The table below lists the density and mean nearest-neighbour distance of 10 crystals that contain oxygen, calculated with PET-MAD-S 1.6+D3(BJ) in UPET. Note on the columns: the mean atomic mass is obtained from the formula, not from the calculations.

```
crystal	density (g/cm³)	mean nearest-neighbour distance (Å)	mean atomic mass (u)
LaLuO3 (Pnma)	8.408	2.2234	72.38
LiSn2BiO6 (R3)	7.338	2.0860	54.93
Sr3Hf2SnO9 (P4/mmm)	7.151	2.2055	58.84
La2O3 (P-3m1)	6.718	2.4205	65.16
Ba4ZrTi3O12 (Im-3m)	6.174	2.1573	48.81
KTaO3 (R-3)	5.953	2.0748	53.61
Al2CdGeO6 (R3)	5.823	1.8938	33.50
BaLa2TiO6 (R32)	5.281	2.0999	55.90
Al3InO6 (R3)	5.181	1.8875	29.18
H2SeO3 (P1)	3.313	1.2101	21.50
```

Reading down the mean nearest-neighbour distance column, the largest value is that of La2O3, 2.4205 Å, and the smallest value is that of H2SeO3, 1.2101 Å. The mean atomic mass and the mean nearest-neighbour distance tend to rise together: where the mean atomic mass is higher, the mean nearest-neighbour distance is usually larger too. An exception: LiSn2BiO6 has a higher mean atomic mass than Ba4ZrTi3O12 (54.93 u and 48.81 u), but the mean nearest-neighbour distance of LiSn2BiO6, 2.0860 Å, is smaller than that of Ba4ZrTi3O12, 2.1573 Å.

Whether every crystal in the list can be made is not decided by such calculations. Some of them are purely hypothetical.